## Values of maximum zone-centre phonon frequency without LO shift, Debye temperature and elastic constant C13 for crystals of space group P-6m2

Here you'll find 6 crystals of space group P-6m2. For each, the maximum zone-centre phonon frequency without LO shift, Debye temperature and elastic constant C13 were calculated with PET-OMat-S+D3(BJ) in UPET.

| crystal | max. phonon at Γ, no LO shift (cm⁻¹) | elastic Debye temperature (K) | C13 (GPa) |
|---|---|---|---|
| La2Se2S | 322.4 | 163 | 12 |
| CsZnSb | 195.4 | 189 | 6 |
| CsZnAs | 227.9 | 208 | 10 |
| CsZnP | 308.3 | 234 | 9 |
| LaLuO3 | 619.4 | 290 | 50 |
| LaScO3 | 655.1 | 370 | 47 |

The highest maximum zone-centre phonon frequency without LO shift in the table belongs to LaScO3, at 655.1 cm⁻¹, and the lowest maximum zone-centre phonon frequency without LO shift belongs to CsZnSb, at 195.4 cm⁻¹. In most cases, the crystals with a higher elastic constant C13 also show a higher maximum zone-centre phonon frequency without LO shift. CsZnAs and CsZnP go against the trend. With 10 GPa against 9 GPa, CsZnAs has the higher elastic constant C13, yet its maximum zone-centre phonon frequency without LO shift of 227.9 cm⁻¹ is lower than the 308.3 cm⁻¹ of CsZnP. The mean maximum zone-centre phonon frequency without LO shift is 532.3 cm⁻¹ across the 3 crystals that contain lanthanum, compared with 243.9 cm⁻¹ across the others.